Table of densities of states near the Fermi level for crystals that contain molybdenum

This entry collects densities of states near the Fermi level for 9 crystals that contain molybdenum. The values come from optB88-vdW calculations carried out in SIESTA. The crystal structures were relaxed beforehand with rev-vdW-DF2. Unlike the other columns, the mean atomic mass is fixed by the formula and was not calculated.

```
crystal            mean atomic mass (u)  DOS within 0.2 eV of the Fermi level (states/eV per atom)
MnMoAs2Cl2 (Cm)                    61.9                                                       0.47
MoSbI (P-6m2)                     114.9                                                       1.10
MoSn2S6 (C2/m)                     58.4                                                       0.46
VMoSe2S2 (P-6m2)                   61.5                                                       0.39
HfMoTeS3 (P3m1)                    83.0                                                       0.24
TiMoSe2S2 (P-6m2)                  61.0                                                       0.38
TaMoSe2S2 (P-6m2)                  83.2                                                       0.47
MoAsI (P-6m2)                      99.3                                                       1.00
ReMoTe4 (P-6m2)                   132.1                                                       0.61
```

The density of states near the Fermi level and the mean atomic mass tend to go up and down together across the table. The tendency does not hold for HfMoTeS3 and MoSn2S6. Although HfMoTeS3 has a higher mean atomic mass (83.0 u, against 58.4 u for MoSn2S6), its density of states near the Fermi level of 0.24 states/eV per atom is lower than the 0.46 states/eV per atom of MoSn2S6. Splitting the table, the 5 crystals that contain sulfur give a mean density of states near the Fermi level of 0.39 states/eV per atom, while the others give 0.80 states/eV per atom.